What follows are 15 crystals of four elements with their density of states near the Fermi level, bulk modulus and Young's modulus. Every value comes from our own PBEsol calculations in the unnamed code.

```
crystal,structure,DOS within 0.2 eV of the Fermi level (states/eV per atom),bulk modulus (GPa),Young's modulus (GPa)
TaWCN,P3m1,0.09,378.1,642.0
TaW2MoC4,Pmm2,0.36,372.0,588.5
HfNbWC3,P3m1,0.35,317.7,510.2
HfTiCN,P4mm,0.25,265.2,477.2
Nb4VC2N3,P-6m2,0.49,316.7,453.1
NbVBC,P3m1,0.45,279.4,400.6
TiTaMoP3,P3m1,0.38,193.4,285.0
Sr2VMnO6,P4/mmm,0.22,177.6,284.7
Ba2TiMoO6,Fm-3m,0.33,186.3,272.0
AgIrRuMo,P3m1,0.75,248.7,251.3
Ti6AlSnC2,Fm-3m,0.70,163.2,211.5
SrCaNb2O6,Fm-3m,0.23,191.2,205.2
TiTaAlRu,P4mm,1.09,159.5,172.7
LaPt2SiGe,Pmm2,0.54,149.8,121.8
GaInSbAs,R3m,0.11,53.5,72.6
```

The bulk modulus ranges from 53.5 GPa for GaInSbAs up to 378.1 GPa for TaWCN. If you sort by Young's modulus, you will see the bulk modulus climb along with it for most of the crystals, though not for every one.

An exception to watch for is Sr2VMnO6. Its Young's modulus of 284.7 GPa is above the 251.3 GPa of AgIrRuMo, and still its bulk modulus (177.6 GPa) is lower than that of AgIrRuMo (248.7 GPa). If we take only the 3 crystals that contain tungsten, the bulk modulus averages 355.9 GPa. Over the remaining crystals it averages 198.7 GPa.